We calculated the band gap and volume per atom for 11 crystals of space group I-4m2 that contain selenium with r2SCAN in VASP, and the results are listed below. These results don't tell us which crystals can be made in practice. Some of the crystals here exist only on paper.

| crystal | band gap (eV) | volume per atom (Å³) |
|---|---|---|
| Zn3Be2Se4S | 2.55 | 19.8 |
| Zn2CdSeS2 | 1.82 | 22.5 |
| Zn5Te4Se | 1.65 | 27.3 |
| Al2AgAsSe2 | 1.41 | 24.1 |
| Cd5Se2S3 | 1.25 | 26.8 |
| Cd5Te4Se | 1.04 | 33.9 |
| Cd5Te3Se2 | 0.95 | 32.6 |
| Cd2HgTe2Se | 0.35 | 33.2 |
| CdHgTeSe | 0.00 | 32.3 |
| Hg5TeSe2S2 | 0.00 | 29.3 |
| Hg5Te4Se | 0.00 | 34.4 |

There is a tendency here: a larger volume per atom usually goes along with a smaller band gap. Here is one case that does not fit: the volume per atom is 33.9 Å³ for Cd5Te4Se and 29.3 Å³ for Hg5TeSe2S2, while the band gap is 1.04 eV for Cd5Te4Se and 0.00 eV for Hg5TeSe2S2, so Cd5Te4Se has the larger band gap of the two. A further exception shows up when we compare Cd2HgTe2Se with CdHgTeSe. Even though Cd2HgTe2Se has the larger volume per atom of the two (33.2 Å³ versus 32.3 Å³), the band gap of Cd2HgTe2Se is larger, with 0.35 eV while CdHgTeSe reaches 0.00 eV. Of all the crystals in the table, Hg5Te4Se has the largest volume per atom, 34.4 Å³, and Zn3Be2Se4S has the smallest, 19.8 Å³.